Here we look at 10 films that contain tungsten. Their surface energy and density of states near the Fermi level were calculated with PBEsol, using VASP, and are given in the table.

| crystal | crystal structure | film | surface energy (J/m²) | DOS within 0.2 eV of the Fermi level (states/eV per atom) |
|---|---|---|---|---|
| WO2(001) | rutile | 8.0 Å | 1.9 | 0.477 |
| WP2(100) | C2/m | 7.4 Å | 1.8 | 0.509 |
| WP(100) | Pnma | 5.7 Å | 2.5 | 0.546 |
| HfWCN(11-20) | P3m1 | 8.9 Å | 3.1 | 0.550 |
| NbWMo(11-20) | P3m1 | 9.0 Å | 3.0 | 0.723 |
| W3Mo2(110) | C2/m | 8.4 Å | 3.6 | 0.743 |
| TaWMo3(010) | Cm | 8.9 Å | 3.2 | 0.783 |
| W3Mo(010) | Immm | 6.7 Å | 3.5 | 0.800 |
| NbW2Mo2(010) | Fmm2 | 4.5 Å | 3.1 | 0.949 |
| NiW3(111) | Cu3Au type | 6.7 Å | 3.1 | 1.208 |

When we compare the surface energy with the density of states near the Fermi level, we see that a higher surface energy usually comes with a higher density of states near the Fermi level. One case that goes against this is W3Mo2(110) compared with NiW3(111). With a surface energy of 3.6 J/m² against 3.1 J/m², W3Mo2(110) has the higher surface energy, but its density of states near the Fermi level of 0.743 states/eV per atom is lower than the 1.208 states/eV per atom of NiW3(111).